### Calculated net spin moment per atom and mean nearest-neighbour distance of crystals of space group R3m

The table lists the net spin moment per atom and mean nearest-neighbour distance of 8 crystals of space group R3m, calculated with PBEsol in VASP. The column for mean atomic mass is derived from the formula alone.

| crystal | mean atomic mass (u) | net moment per atom (μB) | mean nearest-neighbour distance (Å) |
|---|---|---|---|
| CeH3C3O6 | 21.17 | 0.1 | 1.29 |
| LaPrCF | 77.71 | 0.5 | 2.55 |
| CrAgSe2 | 79.45 | 0.8 | 2.51 |
| Hf4CrCN4 | 83.40 | 0.2 | 2.20 |
| MnZnTe2 | 93.88 | 1.2 | 2.65 |
| FeBiSe3 | 100.35 | 0.6 | 2.45 |
| CoNi2Pt2 | 113.30 | 0.7 | 2.54 |
| CoNiPt2 | 126.95 | 0.8 | 2.51 |

Across the table, mean nearest-neighbour distance and net spin moment per atom largely rise together. The trend does not hold for LaPrCF compared with CrAgSe2. With a mean nearest-neighbour distance of 2.55 Å against 2.51 Å, LaPrCF still has the smaller net spin moment per atom, 0.5 μB against 0.8 μB. Averaged over the 3 crystals that contain carbon, the net spin moment per atom is 0.3 μB, against 0.8 μB for the rest. MnZnTe2 marks the upper end of the net spin moment per atom range with 1.2 μB, and CeH3C3O6 the lower end with 0.1 μB.